# Table of mean nearest-neighbour distance and formation energy for crystals that contain oxygen

For 8 crystals that contain oxygen we calculated the mean nearest-neighbour distance and formation energy with vdW-DF2 in SIESTA, and the results are gathered in the table below. Unlike the other columns, the mean atomic mass comes straight from the formula rather than from the calculations.

```
crystal          mean nearest-neighbour distance (Å)  formation energy (eV/atom)  mean atomic mass (u)
AuO2 (Fd-3m)                                    2.19                        0.23                    76
ZrTiPb2O6 (Cm)                                  2.07                       -2.75                    65
Hf2In2O7 (C2/m)                                 2.03                       -2.73                    64
Ti8O13 (R-3)                                    1.96                       -3.33                    28
NiO2 (R-3m)                                     1.93                       -0.92                    30
FeO2 (Fd-3m)                                    1.93                       -1.39                    29
NiO2 (Fd-3m)                                    1.93                       -0.94                    30
SiGeO4 (C222_1)                                 1.69                       -2.09                    27
```

There is a general tendency for the mean atomic mass to be higher in crystals whose mean nearest-neighbour distance is larger, with some exceptions. The tendency does not hold for Ti8O13 and NiO2 (R-3m). Although the mean nearest-neighbour distance of Ti8O13 is larger (1.96 Å against 1.93 Å), its mean atomic mass is lower than that of NiO2 (R-3m) (28 u against 30 u).